**Minimum direct gaps for crystals of space group P4mm that contain oxygen**

We calculated the minimum direct gaps of 10 crystals of space group P4mm that contain oxygen. The method was HSE06, and the program was the unnamed code. The results are in the table. We did not relax the structures here. That had been done earlier with r2SCAN. Unlike the other columns, the mean atomic mass was not computed. It was derived from the formula.

```
crystal     minimum direct gap (eV)  mean atomic mass (u)
LiNbO3                         4.15                 29.57
NaNbO3                         4.03                 32.78
KNbO3                          3.83                 36.00
RbNbO3                         4.07                 45.27
BaTiO3                         3.77                 46.64
Ba2ZrTiO6                      3.98                 50.97
Ba2TiSnO6                      4.68                 53.72
CsNbO3                         3.99                 54.76
Ba3HfTi2O9                     3.40                 55.35
Ba2HfTiO6                      4.10                 59.70
```

The minimum direct gap ranged from 3.40 eV for Ba3HfTi2O9 to 4.68 eV for Ba2TiSnO6. No clear pattern connected mean atomic mass with minimum direct gap among these crystals. We followed one group downward: LiNbO3 4.15 eV, NaNbO3 4.03 eV, KNbO3 3.83 eV, RbNbO3 4.07 eV, CsNbO3 3.99 eV. The minimum direct gap changed direction along the way.